Listed in the table are the band gaps of 21 crystals that contain gallium, computed with HSE06@PBE using the GPAW code. The structures themselves come from an earlier relaxation with PBE, not from the method used for the properties. The mean atomic mass was not obtained from the calculations but simply worked out from each formula.

\begin{tabular}{lrr}
\hline
crystal & mean atomic mass (u) & band gap (eV) \\
\hline
AlGa2InO6 (P-3m1) & 37.72 & 3.48 \\
MgGa2O4 (Imma) & 32.54 & 4.09 \\
Ga4TeSeS2 (Pm) & 68.70 & 1.66 \\
AlGaSbAs (Pmm2) & 73.35 & 0.64 \\
AlGaIn2Cd2O8 (C2/m) & 48.51 & 2.60 \\
AlGa7N8 (F-43m) & 39.19 & 3.04 \\
GaIn2BN4 (Pm) & 45.78 & 1.38 \\
ZnGa2S4 (Ama2) & 47.58 & 2.44 \\
Y4Ga3BN8 (Pm) & 42.98 & 1.47 \\
Sr6AlGaN6 (P-6) & 50.46 & 1.43 \\
AlGa4Sb3AsP (P1) & 77.71 & 0.86 \\
Al2GaInSb4 (Pm) & 90.69 & 0.63 \\
AlGa3AsP3 (R3m) & 50.50 & 1.97 \\
Al5GaN6 (R3) & 24.06 & 4.92 \\
Al2GaInN4 (I-4) & 36.82 & 3.10 \\
GaInN2 (P-4m2) & 53.14 & 1.14 \\
GaTlSe2 (I4/mcm) & 108.01 & 1.02 \\
GaInAsP (P3m1) & 72.61 & 0.74 \\
LiGaO2 (R-3m) & 27.17 & 5.40 \\
Ga2InBiO6 (R3) & 55.92 & 2.95 \\
AlGaBSb3 (C222\_1) & 78.80 & 0.99 \\
\hline
\end{tabular}

The mean atomic mass runs against the band gap here. In most pairs of crystals, the one with the larger band gap has the lower mean atomic mass. One exception is worth pointing out: Ga2InBiO6 has a larger band gap than GaIn2BN4 (2.95 eV against 1.38 eV), but its mean atomic mass is higher, 55.92 u compared with 45.78 u. Averaged over the 5 crystals that contain oxygen, the band gap is 3.70 eV. For the remaining crystals the average is 1.71 eV. At one end of the range is LiGaO2, whose band gap is largest in the table at 5.40 eV, and at the other end is Al2GaInSb4, whose band gap is smallest, at 0.63 eV.